Here are 12 crystals of space group P1 that contain phosphorus. The columns show lattice parameter a and density. These are calculated values. The method is SevenNet-l3i5, and the program is SevenNet. One column is not computed: the mean atomic mass. It is taken from the formula.

```
crystal	a (Å)	mean atomic mass (u)	density (g/cm³)
AlGaIn4As4P2	7.309	76.47	4.786
Ga4Sb2AsP	7.221	78.54	5.086
Cd2Ge2Bi2AsP	7.195	111.74	6.195
Al2GaInSbP3	7.118	56.65	3.858
Cd4Si3GeAs4P4	6.860	64.38	4.519
In10SbAs6P3	6.166	90.62	5.141
MgZnSi2P3N	5.912	31.60	2.977
Al2Ga4PN5	5.670	36.16	4.785
Mg2Zn2Si4P5N3	5.627	30.54	3.120
Al3Ga3AsP5	5.542	43.33	3.389
RbKIn2B2P4H2O18	5.388	26.32	3.412
Mg2Zn2Si4P3N5	5.340	28.42	3.406
```

The top value of the lattice parameter a belongs to AlGaIn4As4P2: 7.309 Å. The bottom value belongs to Mg2Zn2Si4P3N5: 5.340 Å. Compare the lattice parameter a with the mean atomic mass. Crystals with a larger lattice parameter a mostly have a higher mean atomic mass too. This is a tendency, not a rule. An exception is AlGaIn4As4P2 compared with Cd2Ge2Bi2AsP. Its lattice parameter a is larger: 7.309 Å versus 7.195 Å. Its mean atomic mass is lower: 76.47 u versus 111.74 u. Al2GaInSbP3 and In10SbAs6P3 likewise go against the tendency. The lattice parameter a of Al2GaInSbP3 is 7.118 Å, and that of In10SbAs6P3 is 6.166 Å. The larger lattice parameter a belongs to Al2GaInSbP3. Even so, Al2GaInSbP3 has the lower mean atomic mass. Its value is 56.65 u, compared with 90.62 u for In10SbAs6P3.

Not all of these crystals may be possible to make. Calculations of this kind cannot tell. Some are known only on paper.